The table lists maximum gap near the Fermi level and substitution energy for 17 gallium-doped crystals. All values were calculated with PBE in CP2K 2026.2.

```
crystal    crystal structure                                                               defect  max. gap near the Fermi level (eV)  substitution energy (eV)
Al2O3                   C2/m                                           Ga-doped, cell of 30 atoms                                 4.1                       2.9
Si3GeO8                 P2/m                                           Ga-doped, cell of 48 atoms                                 3.2                       4.0
ScZnInO4                Imma                                           Ga-doped, cell of 28 atoms                                 2.0                       4.3
MgZnO2                    Pm                                           Ga-doped, cell of 24 atoms                                 1.7                       0.9
SrMg2FeH8              P-3m1                                           Ga-doped, cell of 36 atoms                                 1.5                       2.1
Si3Ge3N8                R-3m                                           Ga-doped, cell of 28 atoms                                 1.5                       0.7
SiC              zinc blende                                           Ga-doped, cell of 32 atoms                                 1.5                       2.6
AlInP2                 P-4m2                                           Ga-doped, cell of 32 atoms                                 1.4                       0.5
SiSnC2                 I-42d                                           Ga-doped, cell of 32 atoms                                 1.4                       0.1
MgZn2O3                 Imm2                                           Ga-doped, cell of 30 atoms                                 1.3                      −0.2
SnO2                    Cmmm  Ga-doped, −2.4% biaxial strain in the (110) plane, cell of 24 atoms                                 1.1                       0.9
BP                  wurtzite                                           Ga-doped, cell of 36 atoms                                 1.1                       1.9
MgZn3O4                 P3m1                                           Ga-doped, cell of 32 atoms                                 1.0                      −0.1
Sc3InN4                 Pmmm                                           Ga-doped, cell of 32 atoms                                 0.7                      −0.6
MgZn3CdO5                R3m                                           Ga-doped, cell of 40 atoms                                 0.4                      −1.7
Si3Ge                     Pm                                           Ga-doped, cell of 24 atoms                                 0.4                       0.5
SiGe                     R3m                                           Ga-doped, cell of 32 atoms                                 0.3                       0.4
```

For substitution energy, the top value is 4.3 eV, for Ga-doped ScZnInO4. The bottom value is −1.7 eV, for Ga-doped MgZn3CdO5. The maximum gap near the Fermi level follows the substitution energy in most cases. A higher substitution energy tends to mean a larger maximum gap near the Fermi level. An example that breaks the trend is Ga-doped Si3Ge, whose substitution energy of 0.5 eV is higher than the −0.2 eV of Ga-doped MgZn2O3, but whose maximum gap near the Fermi level of 0.4 eV is smaller than the 1.3 eV of Ga-doped MgZn2O3. Defect energies are for neutral defects, with atoms exchanged with the pure elements.